Table of bulk modulus, shear modulus and lattice parameter b for crystals of space group Aem2 that contain tellurium

Below are bulk modulus, shear modulus and lattice parameter b of 6 crystals of space group Aem2 that contain tellurium. All values were calculated in UPET 0.3.1 with PET-MAD-S 1.6.

\begin{tabular}{lrrr}
\hline
crystal & bulk modulus (GPa) & shear modulus (GPa) & b (Å) \\
\hline
CdCu2SnTe4 & 44.32 & 15.07 & 8.887 \\
MgZnCdHgTe4 & 39.98 & 15.89 & 9.083 \\
Cu2HgGeTe4 & 47.41 & 16.72 & 8.848 \\
CdCu2SiTe4 & 49.14 & 17.45 & 8.861 \\
Al2CuAgTe4 & 47.48 & 17.50 & 8.669 \\
GaCuTeS & 61.35 & 27.46 & 7.974 \\
\hline
\end{tabular}

- The lattice parameter b is largest for MgZnCdHgTe4 (9.083 Å) and smallest for GaCuTeS (7.974 Å).
- As the lattice parameter b rises, the shear modulus mostly falls.
- MgZnCdHgTe4 is an exception: its lattice parameter b is larger than that of CdCu2SnTe4 (9.083 Å against 8.887 Å), yet its shear modulus is higher (15.89 GPa against 15.07 GPa).
- Mean lattice parameter b: 8.944 Å for the 3 crystals that contain cadmium, 8.497 Å for the rest.